Minimum direct gaps for a set of crystals that contain selenium

Calculations with r2SCAN+rVV10, carried out in the unnamed code, provide the minimum direct gaps of the 10 crystals that contain selenium listed in the table below. Prior to these calculations, the crystal structures were relaxed with PBEsol. The mean atomic mass listed in the table is not a result of the calculations but follows directly from the chemical formula. These results do not indicate whether all of the crystals can be made. Some of them remain purely theoretical.

| crystal | mean atomic mass (u) | minimum direct gap (eV) |
|---|---|---|
| ZnHgSeS (R3m) | 94 | 0.2 |
| Ge2SnTe2Se (P1) | 100 | 0.5 |
| Pb3SeS2 (P-3m1) | 127 | 0.5 |
| Ge2PbTe2Se (P1) | 114 | 0.8 |
| Cd3SeS2 (P-3m1) | 80 | 1.0 |
| ZnCdSeS (R3m) | 72 | 1.2 |
| CdPbSe2 (Cm) | 119 | 1.5 |
| MgZnSeS (R3m) | 50 | 2.2 |
| Zn5Se2S3 (Cm) | 58 | 2.3 |
| NaLiAl2Se4 (C222_1) | 50 | 3.2 |

Crystals with a higher mean atomic mass tend to have a smaller minimum direct gap, although the relation is not strict. The tendency does not hold for CdPbSe2 and ZnHgSeS. The mean atomic mass is 119 u for CdPbSe2 and 94 u for ZnHgSeS, but the minimum direct gap of CdPbSe2, 1.5 eV, is larger than the 0.2 eV of ZnHgSeS. Of the crystals in the table, NaLiAl2Se4 has the largest minimum direct gap (3.2 eV) and ZnHgSeS the smallest (0.2 eV).